**Calculated change in volume per atom and distance to the site's neighbours in point defects in crystals that contain tin**

The table lists change in volume per atom and distance to the site's neighbours for 13 point defects in crystals that contain tin. All values were calculated with PET-MAD-S 1.6 in UPET 0.3.1.

| crystal | crystal structure | defect | change in volume (%) | mean distance to neighbours (Å) |
|---|---|---|---|---|
| SnGeSiC | R3m | In-doped, cell of 28 atoms | 2.315 | 2.20 |
| Cd4SiSnO8 | F-43m | 12.5% In | -0.546 | 2.21 |
| Ge2Sn2C | Cm | 25% In | -0.005 | 2.26 |
| Si7Sn | P3m1 | As-doped, cell of 32 atoms | 0.297 | 2.47 |
| Ge4Sn | C2/m | 4.17% P | -0.210 | 2.50 |
| MgSnAs2 | I-42d | 12.5% Ga | -0.614 | 2.52 |
| SiGe2Sn | Pmm2 | 25% P | 0.378 | 2.56 |
| Si5Sn2Pb | Cm | In-doped, cell of 32 atoms | -0.732 | 2.62 |
| Si2Ge3Sn7 | P3m1 | 14.3% Ga | -3.894 | 2.64 |
| SiSn | P3m1 | 16.7% Mg | 2.719 | 2.85 |
| GeSn | C2/m | 10% Si, +4.5% biaxial strain in the (010) plane | -0.365 | 3.06 |
| CuAg2Sn | P2_1/m | 12.5% Pb, −1.2% biaxial strain in the (001) plane | 6.086 | 3.08 |
| La6SnPb | P4/mmm | 4.17% Ca | -0.397 | 3.62 |

The change in volume per atom ranges from -3.894 % for Si2Ge3Sn7 with 14.3% Ga to 6.086 % for CuAg2Sn with 12.5% Pb. No clear link between the distance to the site's neighbours and the change in volume per atom appears in these data. For GeSn with 10% Si the distance to the site's neighbours is 3.06 Å, close to the 3.08 Å of CuAg2Sn with 12.5% Pb. The change in volume per atom of GeSn with 10% Si, -0.365 %, differs clearly from the 6.086 % of CuAg2Sn with 12.5% Pb.